### Electron affinity, band gap, mean nearest-neighbour distance and surface energy across a set of films with (110) faces

The entries of the following table give the electron affinity, band gap, mean nearest-neighbour distance and surface energy of 6 films with (110) faces, as computed with r2SCAN in the unnamed code.

| crystal | crystal structure | film | electron affinity (eV) | band gap (eV) | mean nearest-neighbour distance (Å) | surface energy (J/m²) |
|---|---|---|---|---|---|---|
| InAgSe2(110) | I-42d | 10.9 Å | 4.6 | 1.330 | 2.5757 | 0.35 |
| AlN(110) | zinc blende | 13.9 Å | 2.5 | 3.230 | 1.8581 | 2.52 |
| HgTe(110) | zinc blende | 4.6 Å | 3.7 | 1.551 | 2.7615 | 0.12 |
| HfCu2Se3(110) | C2/m | 7.5 Å | 4.1 | 1.321 | 2.3810 | 0.53 |
| MgVO3(110) | Cmcm | 4.7 Å | 3.1 | 1.977 | 1.7348 | 1.29 |
| ZnS(110) | zinc blende | 15.4 Å | 3.5 | 2.861 | 2.2995 | 0.55 |

Among all entries, the largest band gap is found for AlN(110) and the smallest band gap for HfCu2Se3(110), with values of 3.230 eV and 1.321 eV respectively. Sorting the crystals by electron affinity reveals a general tendency for the band gap to be smaller where the electron affinity is larger. The trend does not hold for every pair. For InAgSe2(110) the electron affinity is 4.6 eV, larger than the 4.1 eV of HfCu2Se3(110), but the band gap of InAgSe2(110) is 1.330 eV, which is larger than the 1.321 eV found for HfCu2Se3(110).